## Calculated density and lattice parameter a for crystals of space group P3m1 that contain sulfur

The workflow computed density and lattice parameter a for 11 crystals of space group P3m1 that contain sulfur. It used CHGNet 0.3.0 as the method and the chgnet package as the program. The results are collected in the following table. Unlike the other values, the mean atomic mass requires no calculation. The formula determines it.

\begin{tabular}{lrrr}
\hline
crystal & density (g/cm³) & mean atomic mass (u) & a (Å) \\
\hline
MgZnS2 & 2.949 & 38 & 3.92 \\
MgZn2CdS4 & 3.671 & 49 & 3.96 \\
Zn2CdS3 & 4.234 & 57 & 3.94 \\
Zn3HgS4 & 4.994 & 66 & 3.90 \\
ZnCd5S6 & 4.493 & 68 & 4.13 \\
CdSnS2 & 4.262 & 74 & 4.15 \\
ZnCdHgS3 & 5.382 & 79 & 4.06 \\
Cd2SeS & 4.972 & 84 & 4.28 \\
ZnHgSeS & 6.250 & 94 & 4.03 \\
Cd2HgSeS2 & 5.692 & 95 & 4.26 \\
CdHgTeS & 6.275 & 118 & 4.43 \\
\hline
\end{tabular}

The density and the mean atomic mass mostly rise together. Where the density is higher, the mean atomic mass is usually higher too. The tendency does not hold for every pair. For Zn3HgS4, the density is higher than for CdSnS2 (4.994 g/cm³ and 4.262 g/cm³), but the mean atomic mass is lower (66 u and 74 u). CdSnS2 has the heavier atoms of the two, yet it is less dense than Zn3HgS4. The reason is that its atoms take up more room. Its volume per atom is 28.759 Å³, against 21.820 Å³ for Zn3HgS4. Averaged over the 5 crystals that contain mercury, the density is 5.719 g/cm³. Averaged over the others, it is 4.097 g/cm³.

The results say nothing about whether every crystal can be made. Some of these crystals exist only on paper.